Maximum gap near the Fermi level and change in volume per atom of oxygen-doped crystals

Maximum gap near the Fermi level and change in volume per atom of 10 oxygen-doped crystals, from PBEsol calculations in GPAW.

```
crystal	crystal structure	defect	max. gap near the Fermi level (eV)	change in volume (%)
Ge3Sn3N8	R3	O-doped, cell of 28 atoms	0.36	2.1
AlN	rock salt	O-doped, cell of 32 atoms	4.19	2.0
Ge3N4	P6_3/m	O-doped, cell of 28 atoms	1.52	2.0
Si2GeN4	R3m	O-doped, cell of 28 atoms	2.33	1.0
SiC	wurtzite	O-doped, cell of 36 atoms	1.88	0.6
BN	zinc blende	O-doped, cell of 54 atoms	4.18	0.3
Zr3Si3N8	R3	O-doped, cell of 28 atoms	2.40	-0.1
SrSi6N8	Imm2	O-doped, cell of 30 atoms	2.96	-0.3
Ba2BrClF2	P4mm	O-doped, cell of 24 atoms	3.36	-0.8
SiGe	R-3m	O-doped, cell of 28 atoms	0.28	-3.6
```

No clear link between maximum gap near the Fermi level and change in volume per atom appears here. Averaged over the 7 crystals that contain nitrogen, change in volume per atom is 1.0 %. The remaining crystals average -1.3 %.